**Defect formation energy, maximum gap near the Fermi level and maximum shift of a host atom, calculated for lithium interstitials**

Below are 14 lithium interstitials with their defect formation energy, maximum gap near the Fermi level and maximum shift of a host atom. All values were calculated with PBE using Quantum ESPRESSO 7.5.

| crystal | crystal structure | defect | defect formation energy (eV) | max. gap near the Fermi level (eV) | max. shift of a host atom (Å) |
|---|---|---|---|---|---|
| YSc2N3 | C2/m | Li interstitial, cell of 25 atoms | 2.4 | 0.250 | 0.2 |
| Si | diamond | Li interstitial, cell of 33 atoms | 0.3 | 0.597 | 0.1 |
| GaInP2 | R3m | Li interstitial, cell of 29 atoms | 0.1 | 0.605 | 0.1 |
| B4P3N | Pmm2 | Li interstitial, cell of 33 atoms | 2.2 | 0.752 | 0.1 |
| LiO | P6_3/mmc | Li interstitial, cell of 33 atoms | 2.3 | 1.198 | 1.0 |
| Si3Ge3N8 | R-3m | Li interstitial, cell of 29 atoms | 2.7 | 1.472 | 0.3 |
| KNbO3 | Amm2 | Li interstitial, cell of 31 atoms | -0.3 | 1.900 | 0.4 |
| ZrTiPb2O6 | P4mm | Li interstitial, cell of 31 atoms | 0.1 | 2.347 | 0.8 |
| AlN | P6_3/mmc | Li interstitial, cell of 33 atoms | 4.2 | 3.237 | 0.1 |
| ZrO2 | P2_1/c | Li interstitial, cell of 25 atoms | 0.9 | 3.521 | 0.2 |
| TiSiO4 | I-4 | Li interstitial, cell of 25 atoms | 0.0 | 3.835 | 0.5 |
| ZrHfGe2O8 | I-4 | Li interstitial, cell of 25 atoms | 1.3 | 3.900 | 0.2 |
| Si3N4 | P31c | Li interstitial, cell of 29 atoms | 2.1 | 4.409 | 0.1 |
| BaF2 | fluorite | Li interstitial, cell of 25 atoms | 2.3 | 5.991 | 0.7 |

The Li interstitial in AlN has the highest defect formation energy (4.2 eV), while the Li interstitial in KNbO3 has the lowest defect formation energy (-0.3 eV). The maximum shift of a host atom does not follow the defect formation energy in any clear way here. Splitting the table, the 5 crystals that contain nitrogen give a mean defect formation energy of 2.7 eV, and the rest give 0.8 eV.